## Density, band gap, effective hole mass and effective electron mass of crystals that contain chlorine

Below are 15 crystals that contain chlorine with their density, band gap, effective hole mass and effective electron mass, all computed at the PBE level using VASP.

| crystal | structure | density (g/cm³) | band gap (eV) | hole mass (mₑ) | electron mass (mₑ) |
|---|---|---|---|---|---|
| CsSnI2Cl | P4/mmm | 4.0 | 0.5 | 0.062 | 0.11 |
| CsAu3PCl | P3m1 | 6.7 | 0.6 | 0.327 | 0.17 |
| Cs2SnI3BrCl2 | Cm | 3.9 | 0.7 | 0.822 | 0.38 |
| Cd4P6ICl | C2 | 4.6 | 1.1 | 0.516 | 0.32 |
| Cs2CdPbBr5Cl | P4/mmm | 4.4 | 1.5 | 0.343 | 0.32 |
| Cs2Pb2Br3Cl3 | Amm2 | 4.4 | 2.0 | 0.274 | 0.26 |
| RbPbCl3 | cubic perovskite | 3.6 | 2.2 | 0.213 | 0.28 |
| Cs2Pb2Cl5F | Amm2 | 4.2 | 2.5 | 0.307 | 0.32 |
| ScAg3Cl4F2 | I4/mmm | 3.1 | 2.6 | 2.200 | 0.58 |
| Li4AgCl5 | Immm | 2.8 | 2.8 | 1.540 | 0.58 |
| Li4AgCl5 | R-3m | 2.9 | 3.2 | 2.869 | 0.72 |
| K3ICl2 | P-6m2 | 2.4 | 3.4 | 1.211 | 0.44 |
| LiInTl2Cl6 | P-3m1 | 4.3 | 3.6 | 2.027 | 0.90 |
| CsRb3ICl3 | Pm-3m | 3.0 | 4.4 | 1.473 | 0.41 |
| CsNaCl2 | R-3m | 2.9 | 4.6 | 1.387 | 0.41 |

Across the table, band gap and density mostly move in opposite directions, a larger band gap usually meaning a lower density. Compare LiInTl2Cl6 and RbPbCl3: LiInTl2Cl6 has the larger band gap, 3.6 eV against 2.2 eV, yet its density of 4.3 g/cm³ is higher than the 3.6 g/cm³ found for RbPbCl3. Averaged over the 3 entries that contain silver, the density is 2.9 g/cm³. For the rest it is 4.0 g/cm³. Of all entries, CsAu3PCl has the highest density, at 6.7 g/cm³, and K3ICl2 the lowest, at 2.4 g/cm³. Compared with measurement, PBE usually gives slightly larger volumes and hence slightly lower densities.